For 6 elemental crystals, density, mean nearest-neighbour distance and shear modulus were calculated with spline MEAM using LAMMPS. The results are given below.

```
crystal,structure,density (g/cm³),mean nearest-neighbour distance (Å),shear modulus (GPa)
Si,P6_3/mmc,2.324,2.353,51.96
Si,Cmcm,2.219,2.315,47.50
Si,C2/m,2.293,2.317,31.43
Ti,hcp,4.569,2.887,47.98
Ti,P6/mmm,4.610,2.711,48.93
Ti,fcc,4.459,2.932,40.17
```

Ti (fcc) has the largest mean nearest-neighbour distance, at 2.932 Å. Si (Cmcm) has the smallest, at 2.315 Å. The data show a tendency for density to increase with mean nearest-neighbour distance: entries with a larger mean nearest-neighbour distance mostly have a higher density. The tendency does not hold for Ti (fcc) compared with Ti (P6/mmm). With mean nearest-neighbour distance values of 2.932 Å and 2.711 Å, their densities are 4.459 g/cm³ and 4.610 g/cm³, so the density of Ti (fcc) is lower.